## The formation energies of crystals of space group P6_3mc

In this example, VASP 6.6.1 and PBE+D3(BJ) were used to calculate the formation energies for 9 crystals of space group P6_3mc, and the results are collected in the table below. The column with the mean atomic mass is worked out from the formula and is not an output of the calculations.

| crystal | formation energy (eV/atom) | mean atomic mass (u) |
|---|---|---|
| HfS2 | -1.6920 | 81 |
| ZrS2 | -1.6554 | 52 |
| SrPbO3 | -1.5967 | 69 |
| TiS2 | -1.4007 | 37 |
| VSeS | -0.8450 | 54 |
| GaTe | -0.3032 | 99 |
| GaInBiCl | -0.2810 | 107 |
| GaInBiBr | -0.2284 | 118 |
| In2SbI | -0.1314 | 120 |

A quick scan shows that the formation energy ranges from -1.6920 eV/atom for HfS2 up to -0.1314 eV/atom for In2SbI. Next, compare mean atomic mass and formation energy. In this table, a higher mean atomic mass usually goes along with a higher formation energy.

Exceptions do occur, such as HfS2 compared with TiS2. With 81 u against 37 u, HfS2 has the higher mean atomic mass, but its formation energy (-1.6920 eV/atom) is lower than that of TiS2 (-1.4007 eV/atom). The 3 crystals that contain indium have a mean formation energy of -0.2136 eV/atom. For the others, the mean is -1.2488 eV/atom. A clear trend appears in TiS2 -1.4007 eV/atom, ZrS2 -1.6554 eV/atom, HfS2 -1.6920 eV/atom. Going down the group for the one element that changes, the formation energy goes down at every step.